# Minimum direct gaps across crystals of space group Imm2

Calculations with mTASK in VASP 6.6.1 supplied the minimum direct gaps for the 9 crystals of space group Imm2 listed here. The atomic positions and cell shapes come from a prior relaxation at the r2SCAN level. The column for mean atomic mass stands apart from the others, since it is obtained from the formula alone.

| crystal | minimum direct gap (eV) | mean atomic mass (u) |
|---|---|---|
| Ga2SeS2 | 2.4 | 57 |
| In2SeS2 | 1.8 | 75 |
| Ga2In3As5 | 0.8 | 86 |
| Cd3TeSeS | 2.0 | 96 |
| In3Sb2P | 0.5 | 103 |
| Al2SeS2 | 2.8 | 39 |
| Zn3TeSeS | 2.7 | 72 |
| Ga3Sb2P | 1.0 | 81 |
| Al3Sb2P | 1.9 | 59 |

Broadly speaking, minimum direct gap and mean atomic mass move in opposite directions in this table. The tendency does not hold everywhere. For Cd3TeSeS, the minimum direct gap is 2.0 eV, above the 1.8 eV of In2SeS2, but the mean atomic mass of Cd3TeSeS, 96 u, is higher than that of In2SeS2, 75 u.